Density of states near the Fermi level, elastic constant C11, shear modulus and Fermi velocity in a set of crystals that contain platinum

Using VASP with LDA, we calculated the density of states near the Fermi level, elastic constant C11, shear modulus and Fermi velocity for 8 crystals that contain platinum. The table shows what came out.

| crystal | structure | DOS within 0.2 eV of the Fermi level (states/eV per atom) | C11 (GPa) | shear modulus (GPa) | mean Fermi velocity (×10⁵ m/s) |
|---|---|---|---|---|---|
| NiPt3 | Cu3Au type | 1.6 | 388.6 | 100.89 | 3.024 |
| PtMoSi | half-Heusler | 1.2 | 220.7 | 7.77 | 2.574 |
| ZnPt3 | Cu3Au type | 0.8 | 335.2 | 85.15 | 4.620 |
| InPt3 | Cu3Au type | 0.7 | 318.8 | 79.22 | 3.989 |
| AuPt | R-3m | 0.6 | 361.2 | 55.29 | 6.397 |
| Au2PdPt | P-6m2 | 0.6 | 345.7 | 55.08 | 6.262 |
| MgPtSb | half-Heusler | 0.4 | 155.2 | 38.77 | 8.167 |
| Pt3Pb | Cu3Au type | 0.3 | 275.3 | 54.22 | 3.042 |

NiPt3 has the highest shear modulus here, 100.89 GPa, while PtMoSi has the lowest shear modulus, 7.77 GPa. The shear modulus and the elastic constant C11 mostly rise together here. ZnPt3 and AuPt go against this. Although ZnPt3 has the higher shear modulus of the two, 85.15 GPa against 55.29 GPa, its elastic constant C11 is lower, 335.2 GPa against 361.2 GPa.